Below are the formation energy and Fermi velocity of 8 crystals of space group Cmmm. Each value comes from a PBEsol calculation carried out in VASP 6.6.1.

```
crystal  formation energy (eV/atom)  mean Fermi velocity (×10⁵ m/s)
TiTaSi2                      -0.453                             4.6
Cu3Ru                         0.185                             5.0
NiIr                          0.237                             3.0
TaW3                         -0.062                             7.5
Ag3Pt                         0.017                             9.9
CaGe2                        -0.428                             7.7
NbRe                         -0.159                             7.1
Ga3Ag                         0.011                            11.3
```

Of the crystals in the table, NiIr has the highest formation energy, at 0.237 eV/atom, while TiTaSi2 has the lowest, at -0.453 eV/atom. The formation energy does not follow the Fermi velocity in any clear way here.